# Calculated mean nearest-neighbour distance, band gap and effective hole mass of crystals of space group R3m that contain chlorine

The 10 crystals of space group R3m that contain chlorine below are listed with their mean nearest-neighbour distance, band gap and effective hole mass, computed by PBE in GPAW. Mean atomic mass: computed from the formula, independent of the calculations.

```
crystal,mean nearest-neighbour distance (Å),band gap (eV),hole mass (mₑ),mean atomic mass (u)
CsRbCl2O6,1.85,5.33,4.7,39
Cs2Ga2Cl3F3,2.46,3.12,1.7,57
NaAgBrCl,2.85,2.21,1.2,62
CsLiBrCl,2.99,4.22,1.5,64
K2ReBr3Cl3,2.70,1.02,1.9,68
Cs2GaTlCl3F3,2.61,1.33,1.1,70
Ag3TeS3Cl,2.49,1.07,1.0,73
Sr2IBrCl2,3.05,4.28,1.6,75
AlAuAsCl,2.32,0.90,0.3,84
Cs2Tl2Cl3F3,2.61,2.23,1.1,84
```

Within this set, the mean nearest-neighbour distance gives no useful indication of the band gap. Similar mean nearest-neighbour distance does not imply similar band gap: Cs2Ga2Cl3F3 and Ag3TeS3Cl have values of mean nearest-neighbour distance of 2.46 Å and 2.49 Å, yet values of band gap of 3.12 eV and 1.07 eV.